The values in the table below are the maximum atomic spin moments of 13 crystals that contain copper, calculated with PW91 using VASP. The geometries come from an earlier relaxation with PBEsol, not from these calculations. The mean atomic mass is listed only for reference, since it follows from the formula rather than from the calculations.

| crystal | structure | mean atomic mass (u) | max. spin moment of an atom (μB) |
|---|---|---|---|
| K2MnCuF6 | Fm-3m | 31.1 | 4.06 |
| K4CrCuS4 | I222 | 40.0 | 2.73 |
| KMnCu3S4 | P-43m | 45.9 | 2.57 |
| FeCuSe2 | P-42m | 69.3 | 2.04 |
| CoCuAg | P3m1 | 76.8 | 1.59 |
| CoCu2Ag | P2 | 73.5 | 1.50 |
| Co3Cu3Sn2 | R3m | 75.6 | 1.34 |
| V2Cu3Ir3 | P-4m2 | 108.6 | 0.73 |
| In2CoCu | P-6m2 | 88.0 | 0.72 |
| CuSO4 | Pmn2_1 | 26.6 | 0.37 |
| Ni2CuO4 | spinel | 35.0 | 0.31 |
| ScTiCu2 | Pmm2 | 55.0 | 0.28 |
| InCuF4 | Cmmm | 42.4 | 0.14 |

Sorting the table by maximum atomic spin moment does not bring the mean atomic mass into any recognisable order.

Whether all of these crystals can be made is not something these calculations can tell, and some of them exist only on paper so far.